Here we turn to 11 crystals that contain nitrogen. Their density and volume per atom, as listed in the table, come from calculations with BEEF-vdW performed in VASP 6.6.1.

| crystal | structure | density (g/cm³) | volume per atom (Å³) |
|---|---|---|---|
| Ti3N | P6_322 | 4.7 | 13.9 |
| Si3N4 | P6_3/m | 3.2 | 10.6 |
| CoN | zinc blende | 6.2 | 9.7 |
| AlIn4N5 | R3m | 6.1 | 15.1 |
| In4CN2O | I-42m | 6.4 | 16.8 |
| HfTa3CN3 | Pm-3m | 14.5 | 11.1 |
| ZnCN2 | R-3m | 3.9 | 11.2 |
| TiTaVN3 | P-6 | 8.4 | 10.6 |
| SrZrN2 | R-3m | 5.8 | 14.8 |
| HfTi3CN3 | Pm-3m | 7.5 | 10.4 |
| Al3InN4 | Amm2 | 4.4 | 12.0 |

Within this set, In4CN2O shows the largest volume per atom and CoN the smallest. Ordering the crystals by volume per atom does not bring any clear order into their values of density. For any crystal, dividing the mean atomic mass by the volume per atom yields the density. If mass is taken in u and volume in Å³, the factor 1.6605 converts the quotient to g/cm³. The 3 crystals that contain indium have a mean volume per atom of 14.6 Å³, compared with 11.5 Å³ for the rest.